Each row of the table is one of 7 crystals of three elements, and the columns give the formation energy and volume per atom. These numbers were not measured but calculated, with SevenNet-0 in SevenNet.

| crystal | formation energy (eV/atom) | volume per atom (Å³) |
|---|---|---|
| ZrTiO4 (I4_1/a) | -3.22 | 11.034 |
| TiWN2 (P-3m1) | -1.00 | 9.974 |
| GaB4N5 (R3m) | -0.83 | 6.949 |
| LiGa2Pt (Heusler) | -0.62 | 14.764 |
| AlIn2Sb3 (P3m1) | -0.13 | 34.317 |
| AlIn4N5 (I4/mmm) | 0.06 | 12.334 |
| Si4GeSn3 (R3) | 0.28 | 24.054 |

The volume per atom and the formation energy tend to go together here. In most cases, a crystal whose volume per atom is larger also has a formation energy that is higher, although there can be exceptions. One exception is given by ZrTiO4 and GaB4N5, with values of volume per atom of 11.034 Å³ and 6.949 Å³ and values of formation energy of -3.22 eV/atom and -0.83 eV/atom. Here the crystal with the larger volume per atom, ZrTiO4, has the lower formation energy. The crystal with the highest formation energy is Si4GeSn3 (0.28 eV/atom), and the one with the lowest formation energy is ZrTiO4 (-3.22 eV/atom).